Volumes per atom of crystals of four elements

Below are 15 crystals of four elements. Their volumes per atom come from calculations with SevenNet-0 in SevenNet. The mean atomic mass is fixed by the formula. The calculations do not change it.

| crystal | structure | mean atomic mass (u) | volume per atom (Å³) |
|---|---|---|---|
| ScIn2Cu3O6 | C2/m | 46.77 | 13.88 |
| Bi4IBr3O4 | Pm | 105.54 | 24.05 |
| La2HfCuS6 | Fm-3m | 71.22 | 21.89 |
| MnAlFeSb | P2_1 | 64.88 | 14.65 |
| TaSbO4F2 | I-42m | 50.59 | 15.11 |
| Al2GaInN4 | R3m | 36.82 | 12.18 |
| Zr3Hf2VN6 | C2 | 63.80 | 11.66 |
| TaNb2Al7Ni2 | Cm | 56.09 | 15.28 |
| Ca2ZrSnO6 | P4/mmm | 38.61 | 13.96 |
| HfCoIrSi2 | Cmme | 97.16 | 14.47 |
| YSc2Ga3N6 | P3m1 | 39.34 | 11.18 |
| AgPbOF | P4/nmm | 87.52 | 16.27 |
| CdHgTeSe | Pmm2 | 129.89 | 33.54 |
| AlCdAsS | R3m | 61.59 | 24.35 |
| Ti4Al2CN | P-3m1 | 33.93 | 13.65 |

The volume per atom is largest for CdHgTeSe, at 33.54 Å³. It is smallest for YSc2Ga3N6, at 11.18 Å³. There is a trend in the table. Crystals with a larger volume per atom tend to have a higher mean atomic mass. AlCdAsS and HfCoIrSi2 go against this trend. The volume per atom of AlCdAsS is larger (24.35 Å³ against 14.47 Å³). But its mean atomic mass is lower (61.59 u against 97.16 u). Ca2ZrSnO6 and Zr3Hf2VN6 are also an exception. Ca2ZrSnO6 has the larger volume per atom (13.96 Å³ against 11.66 Å³), but its mean atomic mass is lower (38.61 u against 63.80 u). The 4 crystals that contain nitrogen have a mean volume per atom of 12.17 Å³. For the rest, the mean is 18.86 Å³. Bi4IBr3O4 and AlCdAsS have almost the same volume per atom, 24.05 Å³ and 24.35 Å³. But their mean atomic mass is clearly different: 105.54 u for Bi4IBr3O4 and 61.59 u for AlCdAsS.